# Table of density of states near the Fermi level, volume per atom and density for crystals that contain magnesium

The table lists the density of states near the Fermi level, volume per atom and density of 8 crystals that contain magnesium. All values were calculated with PBE in CP2K.

```json
[
  {"crystal": "SrMg (CsCl type)", "DOS within 0.2 eV of the Fermi level (states/eV per atom)": 0.879, "volume per atom (Å³)": 37.05, "density (g/cm³)": 2.508},
  {"crystal": "MgIn (P4/mmm)", "DOS within 0.2 eV of the Fermi level (states/eV per atom)": 0.411, "volume per atom (Å³)": 24.30, "density (g/cm³)": 4.753},
  {"crystal": "LiMg (WC type)", "DOS within 0.2 eV of the Fermi level (states/eV per atom)": 0.458, "volume per atom (Å³)": 21.61, "density (g/cm³)": 1.201},
  {"crystal": "MgAl (R-3m)", "DOS within 0.2 eV of the Fermi level (states/eV per atom)": 0.398, "volume per atom (Å³)": 19.91, "density (g/cm³)": 2.139},
  {"crystal": "MgZr4GeC2 (P-6m2)", "DOS within 0.2 eV of the Fermi level (states/eV per atom)": 0.565, "volume per atom (Å³)": 18.06, "density (g/cm³)": 5.583},
  {"crystal": "MgPd (CsCl type)", "DOS within 0.2 eV of the Fermi level (states/eV per atom)": 0.442, "volume per atom (Å³)": 16.56, "density (g/cm³)": 6.555},
  {"crystal": "MgPt (CsCl type)", "DOS within 0.2 eV of the Fermi level (states/eV per atom)": 0.501, "volume per atom (Å³)": 16.09, "density (g/cm³)": 11.320},
  {"crystal": "MgNi (CsCl type)", "DOS within 0.2 eV of the Fermi level (states/eV per atom)": 0.623, "volume per atom (Å³)": 14.51, "density (g/cm³)": 4.750}
]
```

The density of states near the Fermi level ranges from 0.398 states/eV per atom for MgAl to 0.879 states/eV per atom for SrMg. In this table, knowing the density of states near the Fermi level does not tell us much about the volume per atom. Consider MgNi 0.623 states/eV per atom, MgPd 0.442 states/eV per atom, MgPt 0.501 states/eV per atom. Only one element is replaced, each time by the next one down the group. The density of states near the Fermi level neither rises nor falls all the way.